**Calculated maximum atomic spin moment and maximum gap near the Fermi level for point defects in crystals that contain oxygen**

The following table gives maximum atomic spin moment and maximum gap near the Fermi level for 9 point defects in crystals that contain oxygen, as calculated by GPAW 26.7.0 at the PW91 level. Before the property calculations, each structure was relaxed with PBE.

| crystal | crystal structure | defect | max. spin moment of an atom (μB) | max. gap near the Fermi level (eV) |
|---|---|---|---|---|
| NiCO3 | R-3c | 16.7% N | 1.315 | 1.664 |
| ZrSiO4 | I4_1/a | Ta-doped, cell of 24 atoms | 0.730 | 3.401 |
| Li2TaNbO6 | R3 | Ta vacancy, cell of 39 atoms | 0.599 | 2.112 |
| ZrHf3O8 | Pmm2 | Hf vacancy (site 1 of 2), cell of 23 atoms | 0.586 | 2.979 |
| InHO2 | Pmn2_1 | P-doped, cell of 32 atoms | 0.291 | 0.596 |
| Al3GaO6 | R3 | Sn-doped, cell of 40 atoms | 0.256 | 3.160 |
| Mg2TiO4 | spinel | Mg-on-Ti antisite, cell of 28 atoms | 0.236 | 3.741 |
| TiSnPb2O6 | I4mm | 16.7% F | 0.228 | 1.418 |
| ZrHfO4 | P-4m2 | Sb-doped, cell of 24 atoms | 0.218 | 1.978 |

Among the crystals listed, maximum atomic spin moment is largest for NiCO3 with 16.7% N and smallest for Sb-doped ZrHfO4, with 1.315 μB and 0.218 μB respectively. Across the listed crystals, maximum atomic spin moment and maximum gap near the Fermi level vary without a clear connection.